# Numerical results for crystals of two elements: bulk modulus, shear modulus, Poisson's ratio and mean nearest-neighbour distance

The table lists the calculated bulk modulus, shear modulus, Poisson's ratio and mean nearest-neighbour distance of 11 crystals of two elements. All values were obtained with PBEsol+D3 in GPAW 26.7.0.

```
crystal,bulk modulus (GPa),shear modulus (GPa),Poisson's ratio,mean nearest-neighbour distance (Å)
BaS (rock salt),47,26.38,0.27,3.156
InN (zinc blende),141,50.81,0.34,2.147
GaAs (zinc blende),74,41.92,0.26,2.450
GaP (zinc blende),90,50.20,0.27,2.363
SnC (zinc blende),141,89.75,0.24,2.169
BeSe (zinc blende),82,53.37,0.23,2.211
GeC (zinc blende),195,152.44,0.19,1.979
BeSe (rock salt),97,77.85,0.18,2.422
SiC (zinc blende),225,187.68,0.17,1.886
BeSe (NiAs type),96,33.33,0.34,2.423
BeSe (wurtzite),82,52.95,0.23,2.210
```

Along SiC 0.17, GeC 0.19, SnC 0.24, only one element changes, each time to the next heavier member of its group, and the Poisson's ratio grows with every step. Ordering the crystals by Poisson's ratio shows that the shear modulus is generally lower where the Poisson's ratio is higher. Compared with BaS, InN has a higher Poisson's ratio (0.34 against 0.27) but a shear modulus that is higher (50.81 GPa against 26.38 GPa). This pair runs against the tendency.